Each of the 9 crystals that contain tungsten in the table was calculated with PBE in the unnamed plane-wave code, and the columns give the resulting shear modulus and elastic constant C12.

```
crystal,structure,shear modulus (GPa),C12 (GPa)
Li6WGeS8,P-42m,4.4,2.9
Rb2WCl6,Fm-3m,5.1,7.8
CsInWMoO8,P3m1,13.6,31.5
HfWSi2,P-6m2,75.5,86.0
WSiAs,P4/nmm,79.4,146.2
NbCr2WN2,P4/nmm,134.4,265.4
WO2,rutile,152.5,313.9
Nb2CrWN2,P4mm,166.8,224.6
W2MoN3,I4/mmm,170.7,337.8
```

Of all entries, W2MoN3 has the highest shear modulus, 170.7 GPa, and Li6WGeS8 the lowest, 4.4 GPa. The elastic constant C12 generally follows the shear modulus: a higher shear modulus mostly comes with a higher elastic constant C12. Against this tendency, Nb2CrWN2 combines a higher shear modulus than NbCr2WN2 (166.8 GPa against 134.4 GPa) with an elastic constant C12 that is lower (224.6 GPa against 265.4 GPa).